The following mean nearest-neighbour distance and work function of 16 films that contain aluminium were calculated with SIESTA at the PBEsol level.

<table>
<tr><th>crystal</th><th>crystal structure</th><th>film</th><th>mean nearest-neighbour distance (Å)</th><th>work function (eV)</th></tr>
<tr><td>Al3NiCu(11-20)</td><td>P3m1</td><td>8.1 Å</td><td>2.41</td><td>4.512</td></tr>
<tr><td>Al5CoNi4(110)</td><td>P4/mmm</td><td>8.0 Å</td><td>2.43</td><td>4.647</td></tr>
<tr><td>AlNiCu(110)</td><td>–</td><td>12 Å, Al at the surface</td><td>2.43</td><td>4.700</td></tr>
<tr><td>Al2Ni3Cu3Sn(110)</td><td>–</td><td>12 Å, Sn at the surface</td><td>2.43</td><td>4.204</td></tr>
<tr><td>AlNi(11-20)</td><td>–</td><td>8 Å, Al at the surface</td><td>2.44</td><td>4.136</td></tr>
<tr><td>Al2Ni3Sn(11-20)</td><td>–</td><td>8 Å, Sn at the surface</td><td>2.44</td><td>4.305</td></tr>
<tr><td>Ti2AlCu3(11-20)</td><td>–</td><td>8 Å, Al at the surface</td><td>2.46</td><td>4.147</td></tr>
<tr><td>Al3Ni(11-20)</td><td>R-3m</td><td>8.6 Å</td><td>2.48</td><td>3.985</td></tr>
<tr><td>AlCu(11-20)</td><td>–</td><td>8 Å, Al at the surface</td><td>2.48</td><td>3.984</td></tr>
<tr><td>TaAlNiRu(110)</td><td>P4mm</td><td>6.3 Å</td><td>2.54</td><td>4.375</td></tr>
<tr><td>Al3Cu5Au2(110)</td><td>–</td><td>10 Å, Au at the surface</td><td>2.55</td><td>4.667</td></tr>
<tr><td>Al3Cu5Bi2(110)</td><td>–</td><td>10 Å, Bi at the surface</td><td>2.57</td><td>3.447</td></tr>
<tr><td>AlRu(110)</td><td>CsCl type</td><td>16.8 Å</td><td>2.58</td><td>4.668</td></tr>
<tr><td>CaYAl4Si4(11-20)</td><td>–</td><td>8 Å, Y at the surface</td><td>2.60</td><td>3.770</td></tr>
<tr><td>Al2CuAg2(010)</td><td>Immm</td><td>7.8 Å</td><td>2.63</td><td>4.176</td></tr>
<tr><td>Al4In2Cu3Au9(110)</td><td>–</td><td>8 Å, Al at the surface</td><td>2.72</td><td>4.738</td></tr>
</table>

Al4In2Cu3Au9(110) has the largest mean nearest-neighbour distance in the table (2.72 Å), and Al3NiCu(11-20) has the smallest mean nearest-neighbour distance (2.41 Å). The table gives no sign of a systematic relation between work function and mean nearest-neighbour distance.